### Electron affinity, band gap and ionisation energy of films that contain germanium: calculated values

In the table that follows, 14 films that contain germanium are listed together with their electron affinity, band gap and ionisation energy. These values were not measured but calculated, with r2SCAN in VASP. Relaxation of the crystal structures had been carried out earlier, with PBEsol.

| crystal | crystal structure | film | electron affinity (eV) | band gap (eV) | ionisation energy (eV) |
|---|---|---|---|---|---|
| K3AuGe4(100) | Pmmn | 13.1 Å | 2.37 | 0.7 | 3.1 |
| SiGe4Sn(11-20) | P3m1 | 4.1 Å, H-capped | 2.97 | 2.1 | 5.1 |
| Ge2Sn(11-20) | P-3m1 | 4.2 Å, H-capped | 3.15 | 1.9 | 5.1 |
| SiGeSn(100) | Imm2 | 6.2 Å, H-capped | 3.31 | 1.5 | 4.8 |
| Si3Ge(001) | P2/m | 20.1 Å, H-capped | 3.73 | 0.7 | 4.5 |
| Si2Ge2H(010) | – | 13 Å, H-capped, H at the surface | 3.83 | 0.7 | 4.5 |
| ZrGeTe4(110) | Cmc2_1 | 3.8 Å | 3.93 | 1.3 | 5.2 |
| Cu2GeTe3(100) | Imm2 | 4.3 Å | 4.10 | 0.6 | 4.7 |
| HgGeS(11-20) | – | 9 Å, Ge at the surface | 4.30 | 0.7 | 5.0 |
| Si4GeC(11-20) | P3m1 | 3.6 Å | 4.47 | 0.7 | 5.1 |
| Si3GeC2(100) | Imm2 | 6.4 Å | 4.81 | 0.5 | 5.3 |
| SiGe2Cl(001) | – | 10 Å, H-capped, Cl at the surface | 5.01 | 1.0 | 6.0 |
| PtGeO3(010) | Cc | 5.9 Å | 5.49 | 0.7 | 6.2 |
| GeSnO4(001) | P-42_1m | 6.1 Å | 6.38 | 1.9 | 8.3 |

In most cases, a crystal with a larger electron affinity than another also had a higher ionisation energy. One exception was Si2Ge2H(010): its electron affinity was larger than that of SiGe4Sn(11-20) (3.83 eV against 2.97 eV), yet its ionisation energy, 4.5 eV, was lower than the 5.1 eV of SiGe4Sn(11-20). The electron affinity ranged from 2.37 eV for K3AuGe4(100) to 6.38 eV for GeSnO4(001).